### Crystals that contain oxygen and their mean nearest-neighbour distance, minimum optical phonon frequency and minimum direct gap

I ran rev-vdW-DF2 calculations in CP2K for 8 crystals that contain oxygen. The table gives their mean nearest-neighbour distance, minimum optical phonon frequency and minimum direct gap.

```
crystal	structure	mean nearest-neighbour distance (Å)	min. optical phonon at Γ (cm⁻¹)	minimum direct gap (eV)
RbLuO2	R-3m	2.3362	-103	0.315
SrSnO3	cubic perovskite	2.2314	54	1.420
SrHfO3	cubic perovskite	2.2248	59	4.197
LuAgO2	R-3m	2.1248	69	2.615
BaO	P6_3/mmc	2.6534	82	2.210
TiGeO3	R-3	1.9309	105	1.780
TiO2	I4_1/amd	1.9430	125	2.372
MgTiO3	R-3	1.9140	235	3.577
```

Mean nearest-neighbour distance and minimum optical phonon frequency mostly move in opposite directions. Where the mean nearest-neighbour distance is larger, the minimum optical phonon frequency is usually lower. Compare BaO with SrSnO3. BaO has the larger mean nearest-neighbour distance of the two, 2.6534 Å against 2.2314 Å. Its minimum optical phonon frequency is still higher, 82 cm⁻¹ against 54 cm⁻¹. 3 crystals in the table contain titanium. Their mean minimum optical phonon frequency is 155 cm⁻¹, against 32 cm⁻¹ for the others.

In the phonon table, a negative frequency stands for an imaginary one. An imaginary frequency means that the structure is not stable in this form.